**Crystals with the Heusler structure and their Young's modulus and mean nearest-neighbour distance**

The table below lists Young's modulus and mean nearest-neighbour distance for 14 crystals with the Heusler structure, all calculated with PBE in VASP 6.6.1.

\begin{tabular}{lrr}
\hline
crystal & Young's modulus (GPa) & mean nearest-neighbour distance (Å) \\
\hline
LiIn2Ru & 108.62 & 2.82 \\
Ta2OsMo & 343.26 & 2.77 \\
TiTaMo2 & 126.16 & 2.77 \\
LiPd2Sn & 64.26 & 2.75 \\
ScInNi2 & 136.98 & 2.72 \\
RuWMo2 & 233.79 & 2.72 \\
AlRu2W & 132.57 & 2.65 \\
LiTaRu2 & 181.18 & 2.65 \\
TiAl2Ni & 40.46 & 2.64 \\
TiAlRu2 & 244.37 & 2.64 \\
Al2RhRu & 296.02 & 2.60 \\
Al2CoIr & 240.20 & 2.55 \\
LiCrRu2 & 200.25 & 2.52 \\
FeNi2Si & 79.67 & 2.45 \\
\hline
\end{tabular}

LiIn2Ru shows the largest mean nearest-neighbour distance in the table (2.82 Å), while FeNi2Si shows the smallest (2.45 Å). No clear relation between Young's modulus and mean nearest-neighbour distance appears in this table.